# Calculated density of states near the Fermi level and distance to the site's neighbours of point defects in crystals that contain tungsten

We calculated the density of states near the Fermi level and distance to the site's neighbours of 11 point defects in crystals that contain tungsten with LDA as implemented in VASP 6.6.1, and the table that follows reports the values obtained.

| crystal | crystal structure | defect | DOS within 0.4 eV of the Fermi level (states/eV per atom) | mean distance to neighbours (Å) |
|---|---|---|---|---|
| TaWN2 | P3m1 | 25% Mo | 0.6 | 2.044 |
| WMo3N4 | P-6m2 | O-doped, cell of 32 atoms | 0.4 | 2.197 |
| WB3 | R-3m | 25% V | 0.1 | 2.275 |
| NbCrW2N4 | P3m1 | 12.5% S | 0.5 | 2.394 |
| ReWMo2S8 | Pmm2 | 12.5% P | 0.3 | 2.408 |
| TaCo6W | P-6m2 | 5.56% Ni, +0.75% biaxial strain in the (0001) plane | 0.9 | 2.511 |
| TaWMo3P5 | P3m1 | 20% Se | 0.5 | 2.573 |
| WMoN2 | P3m1 | 25% Sn | 0.3 | 2.636 |
| W | bcc | 6.25% Mo | 0.5 | 2.718 |
| NbWSe2S2 | P-6m2 | 25% As | 0.4 | 2.760 |
| AlW3C2 | P6_3/mmc | 25% In | 0.6 | 2.997 |

The distance to the site's neighbours of AlW3C2 with 25% In, 2.997 Å, is the largest in the set, whereas that of TaWN2 with 25% Mo, 2.044 Å, is the smallest. Comparing the distance to the site's neighbours with the density of states near the Fermi level, we find no consistent pattern in these data. Splitting the table into the 4 crystals that contain nitrogen and the rest, we obtain mean distance to the site's neighbours values of 2.318 Å and 2.606 Å, respectively.